For 8 point defects in crystals that contain zirconium, the outward shift of the neighbours, defect formation energy and maximum shift of a host atom were calculated with LDA in GPAW 26.7.0. The results are given below.

| crystal | crystal structure | defect | mean outward shift of neighbours (Å) | defect formation energy (eV) | max. shift of a host atom (Å) |
|---|---|---|---|---|---|
| ZrS2 | – | S vacancy, sheet, cell of 35 atoms | 0.385 | 0.501 | 0.4 |
| Zr3NbO8 | Pmm2 | Zr vacancy (site 2 of 2), cell of 23 atoms | 0.218 | 8.963 | 1.1 |
| Zr3TiC4 | Pm-3m | Ti vacancy, cell of 31 atoms | 0.178 | 8.559 | 0.2 |
| ZrHfO4 | P-4m2 | Zr vacancy, −0.75% biaxial strain in the (001) plane, cell of 23 atoms | 0.093 | 17.520 | 0.3 |
| Zr2Ge2SeS | P4mm | Ge-on-Zr antisite (next to 4 Ge, 4 S and 1 Se), cell of 24 atoms | 0.042 | 3.995 | 0.1 |
| ZrSiS | P4/nmm | Zr vacancy, cell of 23 atoms | -0.011 | 4.848 | 0.1 |
| ZrNbO4 | P-4m2 | Nb-on-Zr antisite, cell of 24 atoms | -0.033 | 3.246 | 0.1 |
| ZrBeSi | P6_3/mmc | Be-on-Si antisite, cell of 24 atoms | -0.070 | 1.584 | 0.1 |

The S vacancy in ZrS2 shows the largest outward shift of the neighbours in the table (0.385 Å). The smallest outward shift of the neighbours belongs to the Be-on-Si antisite in ZrBeSi (-0.070 Å). In general, a larger outward shift of the neighbours goes with a larger maximum shift of a host atom in this table. One exception is the S vacancy in ZrS2 compared with the Zr vacancy in Zr3NbO8. Its outward shift of the neighbours of 0.385 Å exceeds the 0.218 Å of the Zr vacancy in Zr3NbO8, while its maximum shift of a host atom of 0.4 Å is smaller than the 1.1 Å of the Zr vacancy in Zr3NbO8. The energies refer to neutral defects and to exchange of atoms with the pure elements.